### Table: minimum optical phonon frequency and density of crystals of space group I4_1/amd

The table lists minimum optical phonon frequency and density for 7 crystals of space group I4_1/amd, calculated with rigid-ion Morse in LAMMPS.

| crystal | min. optical phonon at Γ (cm⁻¹) | density (g/cm³) |
|---|---|---|
| BaLi2O2 | -86.3 | 3.740 |
| TiO2 | 258.1 | 3.873 |
| ZrSiO4 | 181.5 | 4.647 |
| ZrO2 | 193.9 | 4.787 |
| CaZnO2 | -151.3 | 4.930 |
| GeO2 | 240.2 | 5.684 |
| SnO2 | 173.4 | 6.307 |

Of all entries, SnO2 has the highest density at 6.307 g/cm³, while BaLi2O2 has the lowest at 3.740 g/cm³. This table shows no consistent relation between the minimum optical phonon frequency and the density.

Any frequency listed below zero is imaginary, which means this form of the structure is not stable.